Calculated effective electron mass, formation energy and mean nearest-neighbour distance of crystals that contain nitrogen

The unnamed code was used with PBEsol to calculate the effective electron mass, formation energy and mean nearest-neighbour distance of 9 crystals that contain nitrogen. The table gives the results.

```
crystal	structure	electron mass (mₑ)	formation energy (eV/atom)	mean nearest-neighbour distance (Å)
InAlN2	P3m1	0.13	-0.62	1.9530
Y3Ga2InN6	Cm	0.17	-0.86	2.1998
SiGeSn4N8	Pm	0.17	-0.02	1.8927
Sc2AlIn3N6	Cm	0.19	-0.76	2.0160
HfGaN2F	P-6m2	0.21	-1.23	1.9673
Al2Ga3N5	R3m	0.21	-0.92	1.9163
YGa2N3	P2_1/m	0.24	-0.67	1.9800
YScGaInN4	R3m	0.35	-0.91	2.2488
Sc3AlGaN5	Cm	0.35	-1.47	2.1215
```

Where the formation energy is higher, the effective electron mass is mostly smaller. Check YGa2N3 and Y3Ga2InN6 for yourself. YGa2N3 has the higher formation energy (-0.67 eV/atom, against -0.86 eV/atom for Y3Ga2InN6), yet its effective electron mass (0.24 mₑ) is larger than that of Y3Ga2InN6 (0.17 mₑ).